The work function, maximum atomic spin moment, surface energy and mean nearest-neighbour distance in this table belong to 11 films that contain cobalt and result from calculations with LDA in VASP 6.6.1.

| crystal | crystal structure | film | work function (eV) | max. spin moment of an atom (μB) | surface energy (J/m²) | mean nearest-neighbour distance (Å) |
|---|---|---|---|---|---|---|
| CoAg(11-20) | WC type | 9.2 Å | 4.65 | 1.64 | 1.320 | 2.4172 |
| In2CoNi(110) | P4/mmm | 4.3 Å | 4.62 | 0.80 | 1.335 | 2.5954 |
| CoCuAg(110) | I4mm | 3.7 Å | 5.07 | 1.73 | 1.700 | 2.3764 |
| FeCoRuSi(110) | F-43m | 6.0 Å | 5.08 | 2.71 | 2.480 | 2.3979 |
| FeCoNi(100) | C2/m | 5.9 Å | 5.43 | 1.72 | 2.500 | 2.3852 |
| MnCo2Si(110) | Heusler | 5.8 Å | 5.07 | 3.08 | 2.541 | 2.3294 |
| FeCo(110) | CsCl type | 15.6 Å | 5.24 | 2.70 | 2.800 | 2.3693 |
| TiFeCoRe(110) | P4mm | 6.2 Å | 4.92 | 1.40 | 2.829 | 2.3787 |
| CoRh(100) | Pmmn | 7.8 Å | 4.87 | 1.68 | 3.071 | 2.4217 |
| Fe2CoNi(110) | P4/mmm | 6.8 Å | 5.13 | 2.58 | 3.173 | 2.3881 |
| CoIr(11-20) | R-3m | 9.2 Å | 5.16 | 1.51 | 3.289 | 2.4810 |

In general, a larger maximum atomic spin moment goes with a smaller mean nearest-neighbour distance in this table. Compare FeCoRuSi(110) and CoCuAg(110): the maximum atomic spin moment is 2.71 μB for FeCoRuSi(110) and 1.73 μB for CoCuAg(110), while the mean nearest-neighbour distance is 2.3979 Å and 2.3764 Å. So FeCoRuSi(110) has the larger maximum atomic spin moment but a larger mean nearest-neighbour distance. Of all entries, MnCo2Si(110) shows the largest maximum atomic spin moment (3.08 μB) and In2CoNi(110) the smallest (0.80 μB).